### Substitution energy, change in volume per atom and distance to the site's neighbours of yttrium-doped crystals: calculated values

The substitution energy, change in volume per atom and distance to the site's neighbours of 7 yttrium-doped crystals have been calculated with PET-OMat-S, using UPET 0.3.1. The results are collected in the following table.

```
crystal	crystal structure	defect	substitution energy (eV)	change in volume (%)	mean distance to neighbours (Å)
KCuH3	I4/mcm	Y-doped, cell of 40 atoms	-2.2	-4.2	2.429
BaTiO3	Amm2	Y-doped, cell of 40 atoms	-0.6	-2.1	2.803
SrPt2	cubic Laves	Y-doped, cell of 24 atoms	-0.5	-0.9	3.257
ZrHf	WC type	Y-doped, cell of 36 atoms	0.4	0.7	3.232
ScPt3	Cu3Au type	Y-doped, cell of 32 atoms	0.3	1.2	2.887
NbW2	cubic Laves	Y-doped, cell of 24 atoms	-0.1	1.5	3.195
CaCdF4	P4/mmm	Y-doped, cell of 24 atoms	-5.5	3.4	2.287
```

Where the distance to the site's neighbours is larger, the substitution energy is mostly higher too. An exception is found in Y-doped SrPt2 and Y-doped ScPt3: the distance to the site's neighbours of Y-doped SrPt2 is larger (3.257 Å against 2.887 Å), yet its substitution energy is lower (-0.5 eV against 0.3 eV). The highest substitution energy in the table is found for Y-doped ZrHf (0.4 eV), the lowest for Y-doped CaCdF4 (-5.5 eV). Neutral defects are considered throughout, with energies referred to the pure elements as the source and sink of the exchanged atoms.